For 7 crystals that contain germanium, we calculated the effective electron mass, effective hole mass and minimum direct gap with vdW-DF-cx as implemented in SIESTA 5.4.2. The geometries come from an earlier relaxation with PBEsol. The column for mean atomic mass is derived from the formula, not from the calculations.

| crystal | structure | electron mass (mₑ) | hole mass (mₑ) | mean atomic mass (u) | minimum direct gap (eV) |
|---|---|---|---|---|---|
| Si3GeSn | Cm | 0.23 | 0.1 | 55 | 0.6 |
| ZrGeO4 | Cmmm | 0.36 | 1.7 | 38 | 1.3 |
| HfGeO4 | Cmmm | 0.34 | 1.7 | 53 | 1.5 |
| Si2GeSnO8 | Pm | 0.34 | 1.4 | 31 | 2.1 |
| SiGeO4 | C2/m | 0.37 | 1.3 | 27 | 2.8 |
| MgGeN2 | Pna2_1 | 0.24 | 0.6 | 31 | 2.9 |
| Al4GeO8 | C2/m | 0.41 | 4.8 | 24 | 3.8 |

The effective hole mass is largest for Al4GeO8 and smallest for Si3GeSn. A larger effective electron mass generally goes with a larger effective hole mass, although not in every case. A departure from this pattern appears for SiGeO4 and HfGeO4. The effective electron mass is larger for SiGeO4 (0.37 mₑ) than for HfGeO4 (0.34 mₑ), yet the effective hole mass is smaller for SiGeO4 (1.3 mₑ) than for HfGeO4 (1.7 mₑ). For the 3 crystals that contain silicon, the mean effective hole mass is 0.9 mₑ. The remaining crystals average 2.2 mₑ.